This section turns to 6 crystals of two elements, whose net spin moments per atom were computed with HSE06 as implemented in the unnamed plane-wave code and are listed in the table that follows. The calculations start from crystal structures that had already been relaxed with LDA. The mean atomic mass listed in the table is not a result of the calculations but follows directly from the chemical formula.

```
crystal	structure	net moment per atom (μB)	mean atomic mass (u)
Cr2Se3	R-3	0.001	68.18
Cr2Te3	R-3	0.017	97.36
MnTe	rock salt	2.405	91.27
NiPt2	fluorite	0.771	149.62
MnO	I-4m2	0.000	35.47
FeO	I-4m2	0.000	35.92
```

As a rough tendency, rather than a strict rule, the mean atomic mass is higher for those crystals whose net spin moment per atom is larger. An exception can be seen in MnTe compared with Cr2Te3, since MnTe has a larger net spin moment per atom (2.405 μB as opposed to 0.017 μB) but a lower mean atomic mass (91.27 u as opposed to 97.36 u).